Calculated volume per atom and lattice parameter c for crystals of the NiAs type

For 15 crystals of the NiAs type, the volume per atom and lattice parameter c were calculated with MACE-MPA-0 in MACE and are given in the table.

```
crystal  volume per atom (Å³)  c (Å)
BaS                      34.2  7.890
ZrTe                     24.0  7.672
LaS                      26.0  7.598
LaP                      28.3  7.371
MoAs                     16.0  6.705
MgSe                     21.1  6.482
WP                       14.2  6.424
MnTe                     23.9  6.258
BeSe                     14.7  5.583
CuSe                     17.2  5.550
NbRu                     18.1  5.518
PtGe                     17.5  5.431
WSb                      21.5  5.334
NbC                      11.3  5.239
NiB                       8.4  3.543
```

- Where the lattice parameter c is larger, the volume per atom is usually larger too.
- An exception is WP: its lattice parameter c is larger than that of WSb (6.424 Å against 5.334 Å), yet its volume per atom is smaller (14.2 Å³ against 21.5 Å³).
- The largest volume per atom in the table is found for BaS (34.2 Å³), the smallest for NiB (8.4 Å³).